**Crystals that contain cadmium: mean nearest-neighbour distance, band gap and formation energy**

Using VASP with r2SCAN, we computed the mean nearest-neighbour distance, band gap and formation energy of 9 crystals that contain cadmium. The table gives the values. The mean atomic mass was not a result of the calculations. It follows from the formula.

```
crystal                mean nearest-neighbour distance (Å)  band gap (eV)  formation energy (eV/atom)  mean atomic mass (u)
Rb2CdSe2O6 (R-3m)                                     1.99            4.4                       −1.44                  48.8
ZnCd2Br4F2 (Pmmm)                                     2.34            2.4                       −1.43                  72.0
Mg3CdSe2S2 (Cm)                                       2.49            2.8                       −1.36                  50.9
MgCd4HgSe3S3 (Cm)                                     2.55            1.2                       −0.80                  84.0
ZnCd3Te4 (Amm2)                                       2.75            1.2                       −0.55                 114.1
CdHgTeS (P3m1)                                        2.65            0.0                       −0.41                 118.2
Cd3PtTeSe3 (P4/mmm)                                   2.81            0.0                       −0.38                 112.1
CdPtSi (half-Heusler)                                 2.64            0.0                       −0.20                 111.9
AlCd7 (P4/mmm)                                        3.08            0.0                        0.08                 101.7
```

On the whole, the formation energy tended to be higher where the mean nearest-neighbour distance was larger. ZnCd3Te4 and CdPtSi went against the tendency. The mean nearest-neighbour distance was larger for ZnCd3Te4 (2.75 Å) than for CdPtSi (2.64 Å), while the formation energy of ZnCd3Te4 (−0.55 eV/atom) was lower than that of CdPtSi (−0.20 eV/atom). Of the crystals in the table, AlCd7 had the largest mean nearest-neighbour distance (3.08 Å) and Rb2CdSe2O6 the smallest mean nearest-neighbour distance (1.99 Å).